Computed mean nearest-neighbour distance and ionisation energy across films with (11-20) faces that contain phosphorus

The table below lists the mean nearest-neighbour distance and ionisation energy of 7 films with (11-20) faces that contain phosphorus, all calculated with PBEsol in the unnamed code.

```
crystal             crystal structure                     film  mean nearest-neighbour distance (Å)  ionisation energy (eV)
BaAgP(11-20)                 P6_3/mmc                   11.1 Å                               2.7215                   3.424
GaIn2P3(11-20)                   P3m1                    4.1 Å                               2.3899                   5.489
Ta6SbAs2P3(11-20)                   –  10 Å, Sb at the surface                               2.5205                   4.437
Ga2In3As2P3(11-20)                R3m                    8.2 Å                               2.4628                   5.127
Mg3P2(11-20)                    P-3m1                   10.3 Å                               2.5527                   4.399
GaAlP2(11-20)                     R3m                    9.6 Å                               2.3394                   5.536
Al2InAsP2(11-20)                 P3m1                    6.0 Å                               2.3871                   5.482
```

On the whole, the ionisation energy and the mean nearest-neighbour distance move in opposite directions: a higher ionisation energy tends to come with a smaller mean nearest-neighbour distance. GaIn2P3(11-20) and Al2InAsP2(11-20) do not follow this. The ionisation energy of GaIn2P3(11-20) is higher (5.489 eV versus 5.482 eV), but its mean nearest-neighbour distance of 2.3899 Å is larger than the 2.3871 Å of Al2InAsP2(11-20). The largest mean nearest-neighbour distance in the table belongs to BaAgP(11-20) (2.7215 Å), the smallest mean nearest-neighbour distance to GaAlP2(11-20) (2.3394 Å).